### Table of effective electron mass and formation energy for crystals of space group P2/m that contain iodine

I have now computed effective electron mass and formation energy for 7 crystals of space group P2/m that contain iodine with PBE+D3(BJ), running VASP, and the results are collected in the following table. The mean atomic mass column is taken from the formulas and not from any of the runs.

```
crystal    electron mass (mₑ)  formation energy (eV/atom)  mean atomic mass (u)
LiInI2Br2                0.53                     -1.1683                    89
MgZnI4                   0.55                     -1.0611                   100
MgPb3I8                  0.39                     -1.0320                   138
SnPb3I8                  0.34                     -0.9046                   146
SnPbI4                   0.31                     -0.8791                   139
InAgI2Br2                0.73                     -0.7529                   106
CuBiI2Br2                0.44                     -0.6254                   114
```

Broadly, a crystal with a larger effective electron mass has a lower mean atomic mass in these results. The trend does not hold for InAgI2Br2 and LiInI2Br2. Although the effective electron mass of InAgI2Br2 is larger (0.73 mₑ compared with 0.53 mₑ), its mean atomic mass of 106 u is higher than the 89 u of LiInI2Br2. The 3 crystals that contain lead have a mean effective electron mass of 0.35 mₑ, while the others average 0.56 mₑ.